## Density of states near the Fermi level and work function in films that contain selenium, calculated values

Each row gives one of 8 films that contain selenium, with the density of states near the Fermi level and work function calculated with LDA in PySCF 2.15.1. Structural relaxation preceded these calculations and used PBEsol.

| crystal | crystal structure | film | DOS within 0.2 eV of the Fermi level (states/eV per atom) | work function (eV) |
|---|---|---|---|---|
| LaPbSe2(110) | – | 8 Å, Pb at the surface | 0.535 | 3.93 |
| Ta2SeC(010) | Imm2 | 6.4 Å | 0.346 | 4.99 |
| LaSe(110) | – | 8 Å, La at the surface | 0.582 | 2.79 |
| Hf5Te2Se3(11-20) | – | 9 Å, Te at the surface | 0.610 | 3.98 |
| Cd2TeSe(110) | – | 8 Å, Te at the surface | 0.273 | 4.97 |
| HfSe(11-20) | – | 9 Å, Se at the surface | 0.612 | 3.87 |
| CdSe(110) | – | 8 Å, Se at the surface | 0.093 | 5.22 |
| PdSe2(001) | Pa-3 | 12.5 Å | 0.462 | 5.03 |

At 0.612 states/eV per atom, the density of states near the Fermi level of HfSe(11-20) is the highest in the table. That of CdSe(110), at 0.093 states/eV per atom, is the lowest. As a rule, the density of states near the Fermi level is lower where the work function is larger, with some exceptions. One exception is PdSe2(001). It has a larger work function than Cd2TeSe(110), 5.03 eV against 4.97 eV, but a higher density of states near the Fermi level, 0.462 states/eV per atom against 0.273 states/eV per atom.